## Minimum direct gap, volume per atom and density across a set of crystals that contain antimony

For 10 crystals that contain antimony, we calculated the minimum direct gap, volume per atom and density with PBE+D3(BJ) in the unnamed plane-wave code, and the results are listed in the table. One column is not a result of the calculations at all: the mean atomic mass is given by the formula.

```
crystal,structure,mean atomic mass (u),minimum direct gap (eV),volume per atom (Å³),density (g/cm³)
Bi3SbTe3Se3,R3m,136.84,0.2,30.230,7.517
BiSbTe2Se,P2_1/m,132.98,0.3,30.969,7.130
InSb3Se6,R3m,95.39,0.2,25.952,6.104
Sb4Te2SeS3,Pm,91.74,0.2,26.653,5.716
Sb2S3,R-3m,67.94,0.2,23.667,4.767
InSb3S6,R3m,67.25,0.4,23.279,4.797
SbI3Cl8,P-1,65.51,0.9,31.896,3.410
Al2SbBr,Cm,63.91,0.5,27.780,3.820
TaSbCl8,P2/m,58.63,0.7,26.942,3.614
LiSbO2,P3m1,40.17,1.8,14.959,4.460
```

In most cases, going to a crystal with a higher mean atomic mass brings a smaller minimum direct gap. A counterexample is BiSbTe2Se, which has a higher mean atomic mass than Sb2S3 (132.98 u against 67.94 u) and still a minimum direct gap that is larger (0.3 eV against 0.2 eV).